Net spin moment per atom, work function and mean nearest-neighbour distance computed for films that contain aluminium

The table below lists the net spin moment per atom, work function and mean nearest-neighbour distance of 8 films that contain aluminium, all calculated with PBE in SIESTA.

```
crystal,crystal structure,film,net moment per atom (μB),work function (eV),mean nearest-neighbour distance (Å)
AlFeCu6(111),–,"8 Å, Fe at the surface",0.40,4.58,2.569
AlCoPtIr(110),–,"8 Å, Pt at the surface",0.40,5.28,2.513
AlCoNi3Pt(100),–,"13 Å, Al at the surface",0.57,4.57,2.502
AlCo2Ru(110),–,"8 Å, Ru at the surface",0.73,5.04,2.451
AlCo2Ni(100),I4/mmm,3.6 Å,0.88,4.19,2.393
AlCo3Pt2(110),–,"11 Å, Al at the surface",0.90,4.33,2.595
AlFe(110),CsCl type,6.0 Å,0.92,4.46,2.487
AlCo2Ru2(001),–,"7 Å, Co at the surface",1.19,3.70,2.533
```

The mean nearest-neighbour distance ranges from 2.393 Å for AlCo2Ni(100) up to 2.595 Å for AlCo3Pt2(110). In this table the mean nearest-neighbour distance and the net spin moment per atom show no clear relation to each other.